The formation energy and density of states near the Fermi level of crystals that contain copper

For 12 crystals that contain copper, the formation energy and density of states near the Fermi level were calculated with PBEsol in Quantum ESPRESSO, and the results are collected in the following table.

\begin{tabular}{lrr}
\hline
crystal & formation energy (eV/atom) & DOS within 0.2 eV of the Fermi level (states/eV per atom) \\
\hline
Al3Ni4Cu (P4/mmm) & -0.508 & 0.51 \\
CoNiCuRu (F-43m) & 0.306 & 1.31 \\
Ca2CuO3 (Immm) & -2.272 & 0.12 \\
NiCu3 (I4/mmm) & 0.013 & 0.45 \\
CuAg (P4/mmm) & 0.103 & 0.29 \\
CoCu (R-3m) & 0.146 & 0.95 \\
Sc2V2CuPt (P4/mmm) & -0.127 & 0.93 \\
Cu2PtIr (R3m) & 0.045 & 0.94 \\
AlNiCuIr (P4mm) & -0.175 & 0.67 \\
Al2Cu3 (R-3m) & -0.020 & 0.29 \\
Al4NiCuPt2 (Cmmm) & -0.696 & 0.30 \\
CuIr (WC type) & 0.145 & 1.18 \\
\hline
\end{tabular}

The values of the formation energy extend from −2.272 eV/atom, obtained for Ca2CuO3, up to 0.306 eV/atom, obtained for CoNiCuRu. A tendency is seen for the formation energy to increase with the density of states near the Fermi level: crystals with a higher density of states near the Fermi level mostly show a higher formation energy. The tendency does not hold for AlNiCuIr and CuAg. Here AlNiCuIr has the higher density of states near the Fermi level (0.67 states/eV per atom, against 0.29 states/eV per atom for CuAg), but its formation energy, −0.175 eV/atom, is lower than the 0.103 eV/atom found for CuAg.